For 19 point defects in crystals that contain cobalt, the density of states near the Fermi level and maximum atomic spin moment were calculated with PBEsol, using the unnamed plane-wave code, and the results are collected in the following table.

```
crystal    crystal structure                                                                             defect  DOS within 0.4 eV of the Fermi level (states/eV per atom)  max. spin moment of an atom (μB)
Ga4FeCo3              P4/mmm                                                                           6.25% Al                                                        0.7                              0.20
MnCo3O4                 Cmmm                                                          N-doped, cell of 24 atoms                                                        0.9                              3.42
CoCu2Ag                 P3m1                                                                             25% Fe                                                        0.7                              2.81
MnCo2Si              Heusler                                                         Hg-doped, cell of 32 atoms                                                        0.4                              2.88
CoS                NiAs type                                                         Bi-doped, cell of 36 atoms                                                        0.9                              0.43
Fe2Co3Ni3              P-4m2                                                         Au-doped, cell of 32 atoms                                                        0.9                              2.73
Co                       hcp                                                         Al-doped, cell of 36 atoms                                                        1.0                              1.65
Co3Ir                   Cmmm                                                                           4.17% Zn                                                        1.3                              1.79
TaCo4Ir                F-43m                                                         Zn-doped, cell of 24 atoms                                                        1.3                              1.30
FeCoNi                  I4mm                                                         Al-doped, cell of 27 atoms                                                        1.1                              2.44
AlFeCo2              Heusler                                                         Mn-doped, cell of 32 atoms                                                        0.5                              2.75
ZrTiCoSi2              I-4m2                                                                           11.1% Ta                                                        0.9                              0.76
CoNiB                   Ima2                                                                             25% Mn                                                        0.9                              2.25
TaCo2            cubic Laves                                                         Ir-doped, cell of 24 atoms                                                        1.4                              0.36
Co2AuSn                 Pmmm  Co vacancy (site 1 of 2), +1% biaxial strain in the (100) plane, cell of 31 atoms                                                        1.1                              0.88
TaAlCo2              Heusler                                        middle pair of Ir dopants, cell of 32 atoms                                                        0.6                              1.10
GdCo5                 P6/mmm                                                         La-doped, cell of 36 atoms                                                        1.5                              6.77
AlCo                    C2/m                                                       Al vacancy, cell of 35 atoms                                                        0.8                              0.76
FeCoB2                Pmn2_1                                                       Fe vacancy, cell of 31 atoms                                                        0.7                              1.27
```

For the crystals listed here, the maximum atomic spin moment cannot be predicted from the density of states near the Fermi level in any clear way.